### Results for crystals of space group Cmmm that contain nickel: lattice parameter c and volume per atom

For 13 crystals of space group Cmmm that contain nickel, lattice parameter c and volume per atom were calculated with PET-OMAD-S using UPET. The results are given below.

| crystal | c (Å) | volume per atom (Å³) |
|---|---|---|
| La4NiO8 | 5.387 | 13.707 |
| Co2NiSi6 | 5.329 | 12.587 |
| Co3NiSi8 | 3.762 | 12.561 |
| In3Ni2Pd | 4.362 | 17.889 |
| Zr2ZnInNi | 3.433 | 17.707 |
| ZrHfNi4Si4 | 5.262 | 13.338 |
| CoNi2RuSi8 | 3.800 | 13.283 |
| ScHfNi4Si4 | 5.287 | 13.391 |
| LaGa2Ni | 4.162 | 19.143 |
| TiNi2RuSi8 | 3.703 | 14.082 |
| Al3Ni5 | 3.703 | 11.318 |
| ScZrNi4Si4 | 5.302 | 13.477 |
| Ga3Ni5 | 3.687 | 11.437 |

The largest value of lattice parameter c is found for La4NiO8, the smallest for Zr2ZnInNi. The two values are 5.387 Å and 3.433 Å. The values of volume per atom and lattice parameter c in the table are not related in a clear way. A close match in volume per atom between CoNi2RuSi8 and ScHfNi4Si4 (13.283 Å³, 13.391 Å³) is accompanied by a clear difference in lattice parameter c (3.800 Å, 5.287 Å).